For 10 point defects in crystals that contain molybdenum, the defect formation energy, maximum shift of a host atom and outward shift of the neighbours were calculated with rev-vdW-DF2, using VASP 6.6.1, and are collected in the following table.

| crystal | crystal structure | defect | defect formation energy (eV) | max. shift of a host atom (Å) | mean outward shift of neighbours (Å) |
|---|---|---|---|---|---|
| WMoTe2S2 | P3m1 | W-on-S antisite (next to 3 Mo), cell of 24 atoms | 5.87 | 0.14 | -0.13 |
| Mo3SnS8 | P-6m2 | Mo vacancy (site 1 of 2), cell of 35 atoms | 5.83 | 0.33 | 0.04 |
| MoTeSe | P-6m2 | Te-on-Mo antisite (next to 6 Se), cell of 24 atoms | 4.44 | 0.19 | 0.15 |
| NbWMo2Se8 | P-6m2 | Se vacancy (site 3 of 4), cell of 35 atoms | 3.09 | 0.08 | 0.02 |
| WMoTe3S | P3m1 | W vacancy, cell of 23 atoms | 3.02 | 0.36 | 0.00 |
| Mo2Te3S | P3m1 | Mo vacancy (next to 6 Te), cell of 23 atoms | 2.83 | 0.10 | -0.09 |
| W3MoTe4S4 | P3m1 | Te vacancy (site 3 of 4), cell of 35 atoms | 2.08 | 0.11 | -0.09 |
| WMo3S8 | Pmm2 | W-on-Mo antisite (site 1 of 3), cell of 24 atoms | 0.19 | 0.01 | 0.00 |
| TaMoTe4 | P-6m2 | Ta-on-Mo antisite, cell of 24 atoms | -0.21 | 0.03 | 0.03 |
| WMoTe2Se2 | P-6m2 | Se-on-Te antisite, cell of 24 atoms | -0.81 | 0.04 | -0.04 |

- Within this table, the maximum shift of a host atom gives no clear indication of the outward shift of the neighbours.
- Of all crystals listed, the Te-on-Mo antisite in MoTeSe has the largest outward shift of the neighbours, at 0.15 Å, and the W-on-S antisite in WMoTe2S2 the smallest, at -0.13 Å.
- A mean outward shift of the neighbours of -0.04 Å is found for the 6 crystals that contain sulfur, compared with 0.04 Å for the rest.